### A table of work function, maximum atomic spin moment and density of states near the Fermi level for films with (100) faces

This table gathers work function, maximum atomic spin moment and density of states near the Fermi level for 8 films with (100) faces. All of them came from PBE calculations run in SIESTA.

| crystal | crystal structure | film | work function (eV) | max. spin moment of an atom (μB) | DOS within 0.2 eV of the Fermi level (states/eV per atom) |
|---|---|---|---|---|---|
| FePd3(100) | Pmmn | 6.7 Å | 4.855 | 3.47 | 0.93 |
| VO2(100) | rutile | 6.9 Å | 5.733 | 1.47 | 0.40 |
| BaCoCuAs2(100) | I-4m2 | 8.3 Å | 3.416 | 1.12 | 0.72 |
| FeNiPt(100) | Imm2 | 6.7 Å | 4.211 | 3.22 | 0.91 |
| CrMoO4(100) | Cmmm | 6.5 Å | 5.644 | 2.34 | 0.55 |
| GaCoAgO3(100) | Pmn2_1 | 8.0 Å | 4.835 | 2.73 | 0.42 |
| CoNi3PdPt(100) | – | 13 Å, Pd at the surface | 4.796 | 1.95 | 1.39 |
| TiVO4(100) | Cmmm | 9.8 Å | 5.845 | 0.99 | 0.32 |

No crystal in the table exceeded the work function of TiVO4(100), which came to 5.845 eV, and none fell below the 3.416 eV of BaCoCuAs2(100). Where the density of states near the Fermi level was higher, the work function was usually smaller. One exception was FePd3(100) compared with BaCoCuAs2(100). Its density of states near the Fermi level was higher, at 0.93 states/eV per atom versus 0.72 states/eV per atom, but its work function, at 4.855 eV, was larger than the 3.416 eV of BaCoCuAs2(100). Among the 4 crystals that contain oxygen, the work function averaged 5.514 eV, against 4.320 eV among the rest.